### Band gap and mean nearest-neighbour distance of single layers that contain carbon, calculated

Scope: 6 single layers that contain carbon. Quantities: band gap and mean nearest-neighbour distance. All were calculated with r2SCAN+rVV10 in VASP.

\begin{tabular}{lrr}
\hline
crystal & band gap (eV) & mean nearest-neighbour distance (Å) \\
\hline
Sc2CCl2 & 1.16 & 2.436 \\
C & 0.00 & 1.419 \\
CoC2S2N2 & 0.22 & 1.400 \\
Ti2Te2C & 0.00 & 2.379 \\
SiC & 2.85 & 1.776 \\
Si4Ge2SnC3 & 0.00 & 2.025 \\
\hline
\end{tabular}

No clear link between the mean nearest-neighbour distance and the band gap appears in these results.